**Effective hole mass, effective electron mass and band gap for crystals of four elements**

Calculations with r2SCAN+D3(BJ) in VASP 6.6.1 gave the effective hole mass, effective electron mass and band gap shown here. The table contains 12 crystals of four elements. The mean atomic mass is not a result of the calculations. It follows from the formula.

| crystal | structure | hole mass (mₑ) | electron mass (mₑ) | mean atomic mass (u) | band gap (eV) |
|---|---|---|---|---|---|
| Bi2Sb2Te5Se | C2/m | 0.14 | 0.1 | 137.85 | 0.30 |
| AlIn2As2P | I-4m2 | 0.18 | 0.1 | 72.91 | 1.21 |
| Ga6In2Te3Se5 | P3m1 | 0.28 | 0.1 | 89.10 | 0.85 |
| Ga3In3Te4Se2 | Cm | 0.41 | 0.2 | 101.83 | 0.87 |
| PtSn2Se2S4 | C2/m | 0.49 | 0.4 | 79.85 | 0.75 |
| AlSiPS | P3m1 | 0.55 | 0.5 | 29.53 | 1.24 |
| Ge3SnSe4S4 | P1 | 0.57 | 0.6 | 65.06 | 1.82 |
| ZnCdBr2Cl2 | Cm | 1.11 | 0.3 | 68.08 | 3.75 |
| Mo2TeSe2S | P2_1/m | 1.11 | 0.7 | 84.92 | 0.95 |
| WMoTe2Se2 | Pm | 1.28 | 0.5 | 115.49 | 0.90 |
| Nb2SeS3Br4 | Cm | 1.88 | 1.2 | 68.06 | 1.42 |
| K3NaSe2O6 | P-3 | 2.13 | 1.3 | 32.85 | 4.82 |

The band gap and the mean atomic mass tend to move in opposite directions. Where the band gap is larger, the mean atomic mass is mostly lower. ZnCdBr2Cl2 and AlSiPS go against this tendency. ZnCdBr2Cl2 has the larger band gap of the two (3.75 eV against 1.24 eV). Yet its mean atomic mass is higher (68.08 u against 29.53 u). The 5 crystals that contain tellurium have a mean band gap of 0.77 eV. The other crystals have a mean of 2.14 eV. The band gap ranges from 0.30 eV for Bi2Sb2Te5Se to 4.82 eV for K3NaSe2O6.